The table lists the mean nearest-neighbour distance and surface energy of 12 films that contain ruthenium, calculated with PET-OMat-S in UPET.

| crystal | crystal structure | film | mean nearest-neighbour distance (Å) | surface energy (J/m²) |
|---|---|---|---|---|
| IrRu2(0001) | CdI2 type | 13.2 Å | 2.6466 | 2.7 |
| TiRu2W(110) | P4/mmm | 8.4 Å | 2.6071 | 2.4 |
| TiTaRu2(110) | P4/mmm | 4.4 Å | 2.5847 | 2.2 |
| Al3CuRu(110) | I4mm | 6.6 Å | 2.5635 | 1.2 |
| Al2CoRu(110) | Heusler | 8.2 Å | 2.5123 | 2.2 |
| Al2NiRu(110) | P4/mmm | 6.3 Å | 2.5121 | 1.9 |
| Al6NiRu(11-20) | P-6m2 | 10.4 Å | 2.4706 | 1.2 |
| LuRuS2(11-20) | R-3m | 5.8 Å | 2.4421 | 0.7 |
| NiRuGe2(100) | P2_1 | 9.4 Å | 2.4396 | 1.3 |
| Ir2RuSi6(100) | I4/mmm | 5.9 Å | 2.4131 | 1.3 |
| RuMoN2(11-20) | P6_3/mmc | 5.7 Å | 2.0391 | 1.6 |
| Mg3RuC4(100) | Immm | 8.5 Å | 1.8144 | 1.1 |

Crystals with a higher surface energy tend to have a larger mean nearest-neighbour distance. For RuMoN2(11-20) and Al3CuRu(110) the trend does not hold: RuMoN2(11-20) has the higher surface energy (1.6 J/m², 1.2 J/m² for Al3CuRu(110)), and its mean nearest-neighbour distance of 2.0391 Å is smaller than the 2.5635 Å of Al3CuRu(110). The largest mean nearest-neighbour distance is found for IrRu2(0001), the smallest mean nearest-neighbour distance for Mg3RuC4(100).